Calculations with PBE+D3(BJ) in the unnamed plane-wave code gave the substitution energy, change in volume per atom and distance to the site's neighbours shown below for 20 point defects in crystals that contain selenium.

| crystal | crystal structure | defect | substitution energy (eV) | change in volume (%) | mean distance to neighbours (Å) |
|---|---|---|---|---|---|
| Hf3TeSe4S | P3m1 | Br-doped, cell of 36 atoms | -0.95 | -0.4 | 2.7650 |
| Pt2TeSeS2 | Pm | Sb-doped, cell of 48 atoms | -0.15 | -0.1 | 2.6504 |
| Ta3NbSeS7 | P3m1 | I-doped, cell of 48 atoms | -0.05 | 1.7 | 2.8207 |
| ZrHfSe2S2 | P3m1 | Cl-doped, cell of 24 atoms | 0.03 | -0.3 | 2.6640 |
| Cu2TeSe | Pmm2 | Ag-doped, cell of 32 atoms | 0.32 | 1.2 | 2.7220 |
| Sc2TeSe | P3m1 | I-doped, cell of 36 atoms | 0.56 | 0.1 | 3.0021 |
| HfSn2SeS5 | P3m1 | Te-doped, cell of 36 atoms | 0.77 | 1.2 | 2.8527 |
| Ti3Te2Se4 | P-3m1 | Sb-doped, cell of 36 atoms | 0.88 | -0.7 | 2.8075 |
| GaTlTeSe | P-6m2 | Sb-doped, cell of 32 atoms | 0.99 | -0.8 | 2.6262 |
| W2Mo2Te5Se3 | Pm | Bi-doped, cell of 24 atoms | 1.05 | 0.0 | 2.8500 |
| Ga2In2Se3S | P3m1 | Pb-doped, +1% biaxial strain in the (0001) plane, cell of 32 atoms | 1.34 | 0.9 | 2.8359 |
| W2Mo2Se7S | Cm | I-doped, cell of 24 atoms | 1.42 | 1.6 | 2.7591 |
| NbMoSe2S2 | P-6m2 | As-doped, cell of 24 atoms | 1.49 | -0.8 | 2.6509 |
| Zr2Sn2Se5S3 | Cm | As-doped, cell of 24 atoms | 1.55 | -0.5 | 2.7144 |
| W2SeS3 | P3m1 | N-doped, cell of 24 atoms | 1.73 | -1.4 | 2.0172 |
| NbWSe2S2 | Cm | P-doped, cell of 36 atoms | 1.91 | -0.2 | 2.4297 |
| SnSeS | P3m1 | P-doped, cell of 36 atoms | 1.92 | -1.5 | 2.6174 |
| WSeS | P-6m2 | Bi-doped, cell of 24 atoms | 2.43 | 2.4 | 2.8698 |
| ZrSeS | C2/m | P-doped, cell of 36 atoms | 2.48 | -1.0 | 2.5472 |
| ZrHf2Te3Se3 | P3m1 | Sn-doped, cell of 36 atoms | 2.89 | 1.7 | 2.8477 |

- Most crystals with a larger change in volume per atom also show a larger distance to the site's neighbours.
- The tendency does not hold for I-doped Ta3NbSeS7 and I-doped Sc2TeSe. Although I-doped Ta3NbSeS7 has the larger change in volume per atom, 1.7 % against 0.1 %, its distance to the site's neighbours of 2.8207 Å is smaller than the 3.0021 Å of I-doped Sc2TeSe.
- Another deviation occurs between Sb-doped Pt2TeSeS2 and Sb-doped Ti3Te2Se4. The change in volume per atom is larger for Sb-doped Pt2TeSeS2 (-0.1 %) than for Sb-doped Ti3Te2Se4 (-0.7 %), whereas the distance to the site's neighbours is smaller for Sb-doped Pt2TeSeS2 (2.6504 Å) than for Sb-doped Ti3Te2Se4 (2.8075 Å).
- The distance to the site's neighbours ranges from 2.0172 Å for N-doped W2SeS3 to 3.0021 Å for I-doped Sc2TeSe.